Crystals that contain nitrogen: volume per atom, basal-plane phonon-limited resistivity at 300 K and formation energy

We ran r2SCAN calculations in the unnamed plane-wave code on 9 crystals that contain nitrogen, and the table shows the resulting volume per atom, basal-plane phonon-limited resistivity at 300 K and formation energy.

```
crystal            volume per atom (Å³)  basal-plane phonon-limited resistivity at 300 K (μΩ cm)  formation energy (eV/atom)
Zr4CN2 (I-4m2)                    14.21                                                     53.8                      -1.428
TiTaCN (R3m)                      10.40                                                     15.1                      -1.267
ZrHf2TiN4 (I-4m2)                 11.28                                                     23.0                      -1.890
Nb2W2CN3 (P3m1)                   10.55                                                     13.8                      -0.711
Mo2N (P-31m)                      12.19                                                     54.0                      -0.318
Ti2N (P-31m)                      12.17                                                    105.8                      -1.403
Ti3C2N (I4/mmm)                    9.90                                                     15.0                      -1.378
TiNbCN (I4_1md)                   10.44                                                     18.3                      -1.260
Ti4CN2 (I4/mmm)                   10.99                                                     38.5                      -1.483
```

The highest basal-plane phonon-limited resistivity at 300 K in the table belongs to Ti2N (105.8 μΩ cm), and the lowest to Nb2W2CN3 (13.8 μΩ cm). Sorting the table by volume per atom shows the basal-plane phonon-limited resistivity at 300 K mostly rising with it, so crystals with a larger volume per atom usually have a higher basal-plane phonon-limited resistivity at 300 K. One exception to this is Zr4CN2, which has a larger volume per atom than Ti2N (14.21 Å³ against 12.17 Å³), yet its basal-plane phonon-limited resistivity at 300 K of 53.8 μΩ cm is lower than the 105.8 μΩ cm of Ti2N. A similar volume per atom does not guarantee a similar basal-plane phonon-limited resistivity at 300 K, as Mo2N and Ti2N show. Their volume per atom values are 12.19 Å³ and 12.17 Å³, but their basal-plane phonon-limited resistivity at 300 K values are 54.0 μΩ cm and 105.8 μΩ cm.